## Computed maximum atomic spin moment and density of states near the Fermi level of crystals that contain molybdenum

For 6 crystals that contain molybdenum, maximum atomic spin moment and density of states near the Fermi level were calculated with r2SCAN in GPAW. The table sums up what came out. We did not relax the structures in this step. That had already been done with PBEsol. Unlike the other columns, mean atomic mass follows from the chemical formula alone.

| crystal | structure | mean atomic mass (u) | max. spin moment of an atom (μB) | DOS within 0.2 eV of the Fermi level (states/eV per atom) |
|---|---|---|---|---|
| CuMoF6 | R-3 | 34.19 | 1.349 | 0.71 |
| MgMoF6 | R-3 | 29.28 | 1.734 | 0.88 |
| CrMoGe2S2 | P2/m | 59.55 | 1.661 | 0.57 |
| Ti2CoMo | P4/mmm | 62.65 | 0.000 | 0.98 |
| NiMoSi | half-Heusler | 60.91 | 1.321 | 0.44 |
| CoMoSi | half-Heusler | 60.99 | 0.490 | 1.00 |

For maximum atomic spin moment, the range runs from 0.000 μB for Ti2CoMo up to 1.734 μB for MgMoF6. In most cases a higher mean atomic mass goes along with a smaller maximum atomic spin moment. Compare CrMoGe2S2 with CuMoF6: CrMoGe2S2 has the higher mean atomic mass, 59.55 u against 34.19 u, and still its maximum atomic spin moment is larger, 1.661 μB against 1.349 μB. The mean atomic mass hardly differs between NiMoSi (60.91 u) and CoMoSi (60.99 u), while the maximum atomic spin moment clearly does (1.321 μB and 0.490 μB).